# Crystals that contain vanadium, volume per atom, band gap on the k-point mesh and formation energy

Calculated values of the volume per atom, band gap on the k-point mesh and formation energy follow for 10 crystals that contain vanadium. The method is PBE+U, and the program is VASP. Zero stands for any gap under 0.1 eV. The column of mean atomic mass is derived from the formula and is not a result of the calculations.

```
crystal              volume per atom (Å³)  mean atomic mass (u)  gap on the k-point mesh (eV)  formation energy (eV/atom)
Cs2VF5 (Cmcm)                       22.08                  51.5                          2.53                       -3.13
CsMgVF6 (Imma)                      16.27                  35.8                          2.43                       -3.47
GdV6Si2Ge4 (P6/mmm)                 15.38                  62.3                          0.00                       -0.44
VCoBiO5 (P-1)                       14.31                  49.9                          2.47                       -1.94
LiV2InO7 (C2)                       13.91                  30.5                          2.86                       -2.31
Sr6V2ZnO12 (C2/m)                   13.87                  42.1                          1.28                       -2.87
VMnSb2O6 (C2/c)                     13.71                  44.5                          1.05                       -1.97
V2CuO4 (P-1)                        11.09                  32.8                          0.00                       -2.08
VCrO3F (Cmcm)                       10.75                  28.3                          0.79                       -2.56
VAl2Fe3O8 (C2/m)                    10.59                  28.6                          1.18                       -2.39
```

In most cases, a crystal whose mean atomic mass is higher also has a larger volume per atom. VCoBiO5 and CsMgVF6 run against this tendency. VCoBiO5 has the higher mean atomic mass, 49.9 u against 35.8 u, but its volume per atom, 14.31 Å³, is smaller than the 16.27 Å³ of CsMgVF6. Averaged over the 7 crystals that contain oxygen, the volume per atom is 12.60 Å³. Averaged over the others, it is 17.91 Å³. The largest volume per atom belongs to Cs2VF5 (22.08 Å³), the smallest volume per atom to VAl2Fe3O8 (10.59 Å³).